## Volume per atom and minimum optical phonon frequency of crystals of space group Fmmm

Values: volume per atom and minimum optical phonon frequency of 13 crystals of space group Fmmm, obtained from PET-OMat-S calculations run in UPET 0.3.1.

```
crystal,volume per atom (Å³),min. optical phonon at Γ (cm⁻¹)
SiSn,29.25,75.06
InTlAsI,33.47,-26.89
Fe3Ni2,11.31,91.82
NbW6,16.42,52.10
TaNb4,18.29,30.30
W5Mo2,16.07,58.74
MnAlIn,18.42,39.52
Ta2WMo2,16.78,69.77
Ti2W5,16.20,46.10
TiTa2Al9,15.94,82.09
InTlAsCl,29.60,22.68
NbW4,16.53,74.71
Hf3Co4Ni2Si6,13.41,87.13
```

Of all entries, InTlAsI has the largest volume per atom, at 33.47 Å³, while Fe3Ni2 has the smallest, at 11.31 Å³. The volume per atom mostly falls as the minimum optical phonon frequency rises: a higher minimum optical phonon frequency tends to come with a smaller volume per atom.

Compare SiSn and Ti2W5: the minimum optical phonon frequency is 75.06 cm⁻¹ against 46.10 cm⁻¹, so higher for SiSn, but the volume per atom of SiSn, 29.25 Å³, is larger than the 16.20 Å³ of Ti2W5. SiSn and NbW4 almost match in minimum optical phonon frequency (75.06 cm⁻¹ against 74.71 cm⁻¹). Their volumes per atom, 29.25 Å³ and 16.53 Å³, do not. Any negative phonon frequency in the table is an imaginary one, and its presence means that this form of the structure is not stable.